**Formation energy and density of states near the Fermi level of crystals of space group I4mm**

Listed here are 17 crystals of space group I4mm with their formation energy and density of states near the Fermi level, as calculated with r2SCAN in GPAW 26.7.0. Mean atomic masses are taken from the formula of each crystal. They are not calculated results.

```
crystal	formation energy (eV/atom)	mean atomic mass (u)	DOS within 0.2 eV of the Fermi level (states/eV per atom)
InCu2AgAu2	-0.0251	124.0	0.32
Nb2WCN2	-0.5846	68.3	0.39
TaNbWC3	-0.4064	82.3	0.35
SrAuSi3	-0.3687	73.8	0.23
TaNbS5	-0.6537	62.0	0.42
Nb3MoCN2	-0.7558	59.2	0.51
ZrTi2CN2	-1.6310	37.8	0.33
SrPd2GeAs	-0.8060	89.6	0.45
LaRhGe3	-0.8104	91.9	0.31
InCu2Au2Sn	-0.1169	125.8	0.29
HfTaWC3	-0.5488	96.6	0.32
TaSbS5	-0.2549	66.1	0.44
Ce2GaSb4As	-0.5961	114.0	0.95
InCu2Au2Bi	-0.0510	140.8	0.32
Ba4BiSb	-1.0265	146.7	0.45
CeCuPbO4	-2.0503	67.8	0.11
TaNb2CN2	-0.9792	67.8	0.40
```

In this table the formation energy and the density of states near the Fermi level show no clear relation. No crystal here exceeds the density of states near the Fermi level of Ce2GaSb4As, which is 0.95 states/eV per atom, and none falls below that of CeCuPbO4, which is 0.11 states/eV per atom. Compare Nb2WCN2 and Ce2GaSb4As: similar formation energy, -0.5846 eV/atom and -0.5961 eV/atom, but distinctly different density of states near the Fermi level, 0.39 states/eV per atom and 0.95 states/eV per atom.